A table of volume per atom, density and formation energy for crystals that contain hafnium

The table lists the volume per atom, density and formation energy of 11 crystals that contain hafnium, calculated with PBE+D3(BJ) in GPAW 26.7.0. The mean atomic mass is not a calculated result but follows directly from the chemical formula.

```
crystal            mean atomic mass (u)  volume per atom (Å³)  density (g/cm³)  formation energy (eV/atom)
ZrHfCl6 (P312)                     60.3                 23.76              4.2                     -1.8109
ZrHfS6 (Pm)                        57.8                 20.04              4.8                     -1.3883
ZrHf3Se7S (Cm)                    101.0                 23.97              7.0                     -1.3830
Hf3TaSe5S3 (Pm)                   100.6                 22.36              7.5                     -1.3184
Hf2TiSnS8 (Pm)                     65.0                 21.14              5.1                     -1.3073
HfTi4Se5S5 (P3m1)                  61.7                 19.89              5.1                     -1.2972
HfVS4 (P2/m)                       59.6                 18.86              5.2                     -1.2662
HfSe2 (Pa-3)                      112.1                 23.32              8.0                     -1.0454
HfSnSeS3 (Cm)                      78.7                 23.08              5.7                     -1.0048
HfSn2S6 (P-3m1)                    67.6                 22.18              5.1                     -0.9370
HfSnSe2S2 (Pm)                     86.5                 23.79              6.0                     -0.9328
```

Crystals with a larger volume per atom tend to have a higher mean atomic mass as well. Compared with Hf3TaSe5S3, ZrHfCl6 has a larger volume per atom (23.76 Å³ against 22.36 Å³) but a lower mean atomic mass (60.3 u against 100.6 u), contrary to the trend. At the top of the volume per atom scale stands ZrHf3Se7S with 23.97 Å³, at the bottom HfVS4 with 18.86 Å³.